## Table of outward shift of the neighbours, maximum shift of a host atom and defect formation energy for tungsten vacancies in crystals that contain nitrogen

Each row is one of 9 tungsten vacancies in crystals that contain nitrogen. The columns hold outward shift of the neighbours, maximum shift of a host atom and defect formation energy. The values come from MACE-MPA-0 calculations run in MACE.

| crystal | crystal structure | defect | mean outward shift of neighbours (Å) | max. shift of a host atom (Å) | defect formation energy (eV) |
|---|---|---|---|---|---|
| ZrWN2 | P-6 | W vacancy (site 3 of 3), cell of 35 atoms | −0.01 | 0.265 | 1.591 |
| WMo3N2 | Pmm2 | W vacancy (site 1 of 2), cell of 23 atoms | −0.01 | 0.182 | 0.928 |
| WMoN2 | P3m1 | W vacancy (site 1 of 2), cell of 31 atoms | 0.00 | 0.101 | −0.097 |
| TaWN2 | Imm2 | W vacancy, cell of 31 atoms | 0.04 | 0.095 | −0.153 |
| WN | WC type | W vacancy, cell of 35 atoms | 0.03 | 0.095 | −0.417 |
| TiWN | P3m1 | W vacancy, cell of 26 atoms | 0.03 | 0.095 | 1.671 |
| Ta2W2CN | P2/m | W vacancy, cell of 23 atoms | 0.02 | 0.081 | 2.272 |
| TaW7N8 | Pm | W vacancy (site 1 of 7), cell of 31 atoms | 0.03 | 0.077 | −0.463 |
| TiWN2 | Pmm2 | W vacancy, cell of 31 atoms | 0.06 | 0.066 | 0.221 |

Crystals with a larger maximum shift of a host atom mostly have a smaller outward shift of the neighbours. Compare the W vacancy in TaWN2 with the W vacancy in Ta2W2CN. The maximum shift of a host atom of the W vacancy in TaWN2, 0.095 Å, is larger than the 0.081 Å of the W vacancy in Ta2W2CN. The outward shift of the neighbours of the W vacancy in TaWN2, 0.04 Å, is larger than the 0.02 Å of the W vacancy in Ta2W2CN. This goes against the tendency.

Only neutral defects are included. The reservoir for exchanged atoms is the pure elements.